The table lists the band gap, lattice parameter b and mean nearest-neighbour distance of 6 crystals of space group Pmma that contain nitrogen. All values were calculated with PBEsol in the unnamed code.

| crystal | band gap (eV) | b (Å) | mean nearest-neighbour distance (Å) |
|---|---|---|---|
| LaTiNO2 | 0.7 | 3.83 | 2.070 |
| LaHfNO2 | 1.3 | 3.95 | 2.138 |
| ZrTaN2 | 0.0 | 3.04 | 2.224 |
| ZrHfTiAlN | 0.0 | 3.22 | 2.303 |
| LaZrNO2 | 1.3 | 3.96 | 2.143 |
| TaMoN2 | 0.0 | 2.93 | 2.170 |

Crystals with a larger lattice parameter b tend to have a larger band gap as well. The range of lattice parameter b runs from 2.93 Å for TaMoN2 up to 3.96 Å for LaZrNO2. As a rule, PBEsol underestimates band gaps relative to measurement.